I've put the Poisson's ratio, elastic constant C11 and Debye temperature of 14 crystals of three elements into the table below. The figures come from PET-OMat-S calculations run in UPET.

\begin{tabular}{lrrrr}
\hline
crystal & structure & Poisson's ratio & C11 (GPa) & elastic Debye temperature (K) \\
\hline
AlGa2Sb3 & I-4m2 & 0.239 & 91.73 & 262 \\
SrRhGe3 & I4mm & 0.342 & 103.88 & 249 \\
Si14SnPb & P-42m & 0.242 & 122.66 & 441 \\
ScAuP & P-62m & 0.402 & 125.18 & 209 \\
GaCuS2 & P4/mmm & 0.295 & 135.83 & 373 \\
CdSnO2 & P4/mmm & 0.353 & 153.92 & 302 \\
AlBP2 & P3m1 & 0.204 & 179.68 & 702 \\
FeCo2Pd2 & R3m & 0.426 & 272.75 & 239 \\
Co5Ni4Ag & P3m1 & 0.319 & 303.51 & 419 \\
V3Fe3Co2 & P-4m2 & 0.318 & 316.17 & 472 \\
MgNi3C & Pm-3m & 0.331 & 327.96 & 487 \\
Zr3Hf2C5 & R-3m & 0.210 & 436.36 & 597 \\
ZnSiO3 & R3c & 0.254 & 474.19 & 806 \\
TaV2C3 & P-62c & 0.283 & 485.04 & 634 \\
\hline
\end{tabular}

On the whole, crystals with a higher Debye temperature also have a higher elastic constant C11, though not without exceptions. Take Si14SnPb and FeCo2Pd2, which do not fit: the Debye temperature of Si14SnPb is higher (441 K, against 239 K for FeCo2Pd2), whilst its elastic constant C11 is lower (122.66 GPa, against 272.75 GPa). There's a further case with AlGa2Sb3 and ScAuP. Of the two, AlGa2Sb3 has the higher Debye temperature, 262 K compared with 209 K, but its elastic constant C11 of 91.73 GPa is lower than the 125.18 GPa of ScAuP. TaV2C3 has the highest elastic constant C11 in the table, at 485.04 GPa, and AlGa2Sb3 the lowest, at 91.73 GPa.